## Computed mean nearest-neighbour distance and formation energy, crystals that contain lithium

Below are 13 crystals that contain lithium with their mean nearest-neighbour distance and formation energy, all calculated with PET-OMat-S using UPET.

| crystal | structure | mean nearest-neighbour distance (Å) | formation energy (eV/atom) |
|---|---|---|---|
| KLi6Sc | R-3m | 3.00 | 0.1848 |
| LiAuSi2B2 | P-3m1 | 2.24 | 0.1817 |
| LiTiPbH6 | F-43m | 1.93 | 0.0815 |
| CsLiSnN2 | P-4m2 | 2.33 | -0.0393 |
| Li2ZnSi3 | P3m1 | 2.51 | -0.1352 |
| LiLaAg | P-6m2 | 2.97 | -0.1526 |
| LiY3Cd2Pd2 | R-3m | 2.89 | -0.3158 |
| LiLu2ZnIn2 | P-6m2 | 2.91 | -0.3438 |
| Li5InP | P4/mmm | 2.61 | -0.4168 |
| CaLiPb | P-6m2 | 3.04 | -0.4730 |
| LiMg2Pd | Heusler | 2.81 | -0.4742 |
| Li2CuP | Cmcm | 2.41 | -0.5413 |
| Na3LiBr4 | P-43m | 2.69 | -1.6369 |

Sorting by mean nearest-neighbour distance does not sort the crystals by formation energy in any clear way. The highest formation energy belongs to KLi6Sc, at 0.1848 eV/atom, and the lowest formation energy to Na3LiBr4, at -1.6369 eV/atom.